Current results on density, Fermi velocity and mean nearest-neighbour distance for crystals of space group Cmmm

The table below lists the density, Fermi velocity and mean nearest-neighbour distance I have calculated so far for 7 crystals of space group Cmmm, using PBE in GPAW.

| crystal | density (g/cm³) | mean Fermi velocity (×10⁵ m/s) | mean nearest-neighbour distance (Å) |
|---|---|---|---|
| MgAl3 | 2.4 | 9.9 | 2.9222 |
| CuPt | 15.1 | 7.3 | 2.6181 |
| AgW3 | 16.6 | 5.1 | 2.7353 |
| VMoSi2 | 6.1 | 4.7 | 2.4894 |
| ZrSi | 5.5 | 4.3 | 2.7413 |
| HfTa | 14.9 | 3.9 | 2.9599 |
| NiRu | 10.4 | 2.7 | 2.5557 |

The density ranges from 2.4 g/cm³ for MgAl3 to 16.6 g/cm³ for AgW3. In this table, the density and the mean nearest-neighbour distance show no clear connection.